Table of lattice parameter c and volume per atom for crystals of space group Pmm2 that contain nitrogen

The table lists the lattice parameter c and volume per atom of 8 crystals of space group Pmm2 that contain nitrogen, calculated with r2SCAN+SOC in the unnamed plane-wave code.

| crystal | c (Å) | volume per atom (Å³) |
|---|---|---|
| TaVN2 | 4.90 | 9.7 |
| Nb3VN4 | 5.06 | 10.2 |
| Ta2NbRuN4 | 5.06 | 10.7 |
| TaNbN2 | 5.10 | 10.8 |
| HfTa2NbN4 | 5.15 | 11.0 |
| ZrNb3N4 | 5.23 | 11.0 |
| Al2In2P3N | 5.35 | 20.0 |
| WMoSiN | 6.16 | 12.8 |

The lattice parameter c is largest for WMoSiN and smallest for TaVN2, at 6.16 Å and 4.90 Å. Where the lattice parameter c is larger, the volume per atom is mostly larger as well. Against this, WMoSiN has a larger lattice parameter c than Al2In2P3N (6.16 Å against 5.35 Å) but a smaller volume per atom (12.8 Å³ against 20.0 Å³). Mean lattice parameter c: 5.05 Å for the 4 crystals that contain tantalum, 5.45 Å for the rest.